# Crystals that contain zinc: minimum optical phonon frequency and mean nearest-neighbour distance

The minimum optical phonon frequency and mean nearest-neighbour distance in this table were calculated for 9 crystals that contain zinc with MACE-MPA-0. The calculations were run in MACE.

| crystal | structure | min. optical phonon at Γ (cm⁻¹) | mean nearest-neighbour distance (Å) |
|---|---|---|---|
| MgZnAl4O8 | F-43m | 195.23 | 1.94 |
| MgZnO2 | Pmn2_1 | 108.46 | 1.99 |
| Ti2ZnPt | P4/mmm | 100.00 | 2.74 |
| ZnNiBi2 | P-3m1 | 70.98 | 2.70 |
| CdZnS2 | P-4m2 | 67.86 | 2.42 |
| ZnCuO2 | Cm | 65.27 | 1.97 |
| Nb6ZnSn | Pm-3 | 53.10 | 2.67 |
| Zn4SnO5 | R3m | 25.09 | 2.03 |
| K2Zn6O7 | P4_2/mnm | −46.52 | 2.07 |

In this table, the minimum optical phonon frequency and the mean nearest-neighbour distance show no clear relation to each other. In the table of phonon frequencies, a negative value stands for an imaginary frequency. It indicates that the structure is not stable in this form.